Collected here are the elastic constant C13, shear modulus and Debye temperature of 10 crystals of space group I4/m. None of the values is taken from experiment, since each was obtained in a SevenNet-l3i5 calculation with SevenNet.

```
crystal    C13 (GPa)  shear modulus (GPa)  elastic Debye temperature (K)
Ti4CrN5          161               110.07                          704.4
Nb4VN5           175                79.15                          489.6
Zr4CrN5          129                92.18                          535.8
Pd4W             176                54.92                          275.3
Hf4CrN5          166                76.16                          372.6
VW4N5            263                49.09                          292.0
Hf5Se4            62                35.13                          221.0
Zr5Se4            48                31.97                          265.2
CoNi2Pt12        236                69.90                          263.8
Ti5Se4            55                34.18                          313.0
```

- The Debye temperature spans a range from 221.0 K for Hf5Se4 up to 704.4 K for Ti4CrN5.
- On the whole, the Debye temperature is higher where the shear modulus is higher, even if not every pair of crystals follows this pattern.
- Not all crystals follow the trend, as CoNi2Pt12 and Ti5Se4 show. The shear modulus is higher for CoNi2Pt12 (69.90 GPa versus 34.18 GPa), but the Debye temperature of CoNi2Pt12, 263.8 K, is lower than that of Ti5Se4, 313.0 K.